For 10 crystals that contain silicon, the volume per atom, Poisson's ratio, static permittivity and refractive index given below were computed with VASP at the PBEsol level.

```
crystal      structure  volume per atom (Å³)  Poisson's ratio  static relative permittivity  long-wavelength refractive index
ZrHfTiSiO8          P2                11.883           0.3556                         18.10                               2.2
SiGe2SnO8           P2                 9.501           0.2814                         14.46                               2.1
SnSiO4            Cmmm                 9.953           0.2745                         12.85                               2.0
Si3N4            Fd-3m                 8.301           0.1764                         12.44                               2.3
MgSiAs2         Pna2_1                23.490           0.3132                         12.38                               3.2
Sc2TiSiO7           Cm                12.233           0.3261                         12.22                               2.0
ZrSiGeSnO8       I-4m2                11.290           0.3079                         12.21                               2.1
Si5SnN8            I-4                10.438           0.2893                         10.75                               2.3
Mg3ZnSiGeO8       P3m1                10.739           0.3358                         10.02                               1.8
Mg2TiSiO6           Cm                10.820           0.2744                          8.79                               1.9
```

Of all entries, ZrHfTiSiO8 shows the highest Poisson's ratio, 0.3556, whereas the Poisson's ratio of Si3N4, 0.1764, is the lowest. The volume per atom generally follows the Poisson's ratio, being larger in crystals whose Poisson's ratio is higher. This tendency is not without exceptions. Although ZrHfTiSiO8 has the higher Poisson's ratio (0.3556 against 0.3132 for MgSiAs2), its volume per atom of 11.883 Å³ is smaller than that of MgSiAs2, 23.490 Å³. Separating the 7 crystals that contain oxygen from the rest gives mean Poisson's ratio values of 0.3080 and 0.2596, respectively. The comparison of MgSiAs2 with ZrSiGeSnO8 is instructive: the Poisson's ratio is practically equal (0.3132 versus 0.3079), while the volume per atom differs clearly (23.490 Å³ versus 11.290 Å³). Calculations of this sort leave open whether all the crystals can be produced, as some of them have not been realised beyond theory.